For 9 crystals that contain aluminium, the density and Young's modulus were calculated with SevenNet-l3i5 using SevenNet 0.13.0, and the results are collected in the table below.

```
crystal,structure,density (g/cm³),Young's modulus (GPa)
Al2SnO5,Pnma,4.331,145
Y6AlGaC2,Fm-3m,4.667,111
Al5In2P7,I-4m2,3.085,98
AlGaInAs3,Cm,4.715,71
Al2Ga2InSb2As3,Cm,4.729,61
Al2GaSb2As,Cm,4.371,54
Al2In2Sb3P,Pmm2,4.641,52
AlGa2In5Sb5P3,Pm,4.968,51
Al5Ga3Au4,P-43m,8.227,35
```

As the density becomes higher, the Young's modulus mostly becomes lower, with some exceptions. The trend does not hold everywhere. Compare Y6AlGaC2 and Al2GaSb2As, with a density of 4.667 g/cm³ and 4.371 g/cm³ respectively. Although Y6AlGaC2 has the higher density, its Young's modulus of 111 GPa is higher than the 54 GPa found for Al2GaSb2As. Compare Y6AlGaC2 and Al2Ga2InSb2As3. Their densities are close, 4.667 g/cm³ and 4.729 g/cm³, yet their Young's moduli are not: 111 GPa for Y6AlGaC2 against 61 GPa for Al2Ga2InSb2As3.